This table holds calculated Debye temperature, shear modulus and longitudinal speed of sound for 18 crystals of space group C222, obtained with PBEsol in the unnamed plane-wave code.

\begin{tabular}{lrrr}
\hline
crystal & elastic Debye temperature (K) & shear modulus (GPa) & longitudinal speed of sound (km/s) \\
\hline
W2MoSi6 & 592 & 158.9 & 7.09 \\
TiTa2Si6 & 597 & 145.9 & 7.08 \\
TiNb2Si6 & 707 & 142.5 & 8.38 \\
Ti2TaSi6 & 666 & 140.9 & 7.79 \\
TaW2Ge6 & 416 & 116.3 & 5.31 \\
TaV2Ge6 & 475 & 112.7 & 5.84 \\
Zr2TaGe6 & 444 & 104.7 & 5.65 \\
Al5InP6 & 466 & 43.0 & 7.03 \\
Al2Ga3InAs6 & 324 & 38.3 & 4.94 \\
Al5InAs6 & 347 & 37.0 & 5.38 \\
AlGa3In2As6 & 299 & 35.6 & 4.65 \\
AlGa2In3As6 & 281 & 32.6 & 4.48 \\
Sr2TiTaNi2As4 & 259 & 30.4 & 4.11 \\
In6SbAsP4 & 257 & 27.8 & 4.33 \\
Zn3CdAs8 & 258 & 27.4 & 3.91 \\
AlGa2In3Sb6 & 221 & 24.1 & 3.80 \\
GaInSb2 & 175 & 16.6 & 3.33 \\
Mn2TeSe & 162 & 10.2 & 3.41 \\
\hline
\end{tabular}

Crystals with a higher shear modulus mostly had a higher Debye temperature as well. One exception was W2MoSi6: its shear modulus was higher than that of TiNb2Si6 (158.9 GPa against 142.5 GPa), yet its Debye temperature was lower (592 K against 707 K). Another pair that did not follow the tendency was TaW2Ge6 and Al5InP6. TaW2Ge6 had the higher shear modulus (116.3 GPa versus 43.0 GPa), but its Debye temperature was lower, at 416 K against 466 K. The mean shear modulus was 147.1 GPa for the 4 crystals that contain silicon, against 46.9 GPa for the rest. The shear modulus ranged from 10.2 GPa for Mn2TeSe to 158.9 GPa for W2MoSi6.